Crystals of two elements compared by density of states near the Fermi level and Fermi velocity

Calculations with LDA in Elk 10.4.9 gave the density of states near the Fermi level and Fermi velocity of the 13 crystals of two elements in this table. A separate method, r2SCAN+D3(BJ), was used to relax the structures first.

```
crystal            DOS within 0.2 eV of the Fermi level (states/eV per atom)  mean Fermi velocity (×10⁵ m/s)
ScCl (R-3m)                                                            1.819                             0.9
GaSe (rock salt)                                                       0.400                            10.2
NbSe2 (R3m)                                                            0.941                             2.4
YBr (P-3m1)                                                            1.380                             2.0
SiTe2 (CdI2 type)                                                      0.481                             5.3
YCl (P-3m1)                                                            1.374                             2.0
LaCl (R-3m)                                                            1.745                             1.1
HfTe2 (CdI2 type)                                                      0.284                             4.3
CuTe (Pmmn)                                                            0.349                             7.3
NbTe2 (R3m)                                                            0.978                             2.5
YI (P-3m1)                                                             1.448                             2.0
YCl (CsCl type)                                                        0.494                             6.9
CdSe (rock salt)                                                       0.349                             4.2
```

Where the Fermi velocity is higher, the density of states near the Fermi level tends to be lower. Compare GaSe and HfTe2: GaSe has the higher Fermi velocity (10.2 ×10⁵ m/s, 4.3 ×10⁵ m/s), but the higher density of states near the Fermi level (0.400 states/eV per atom, 0.284 states/eV per atom). Split the table: 4 crystals contain chlorine, with a mean density of states near the Fermi level of 1.358 states/eV per atom. The others average 0.734 states/eV per atom. The density of states near the Fermi level grows at every step along YCl (P-3m1) 1.374 states/eV per atom, YBr 1.380 states/eV per atom, YI 1.448 states/eV per atom, where one element moves down its group. At 1.819 states/eV per atom, the density of states near the Fermi level of ScCl is the highest. At 0.284 states/eV per atom, that of HfTe2 is the lowest.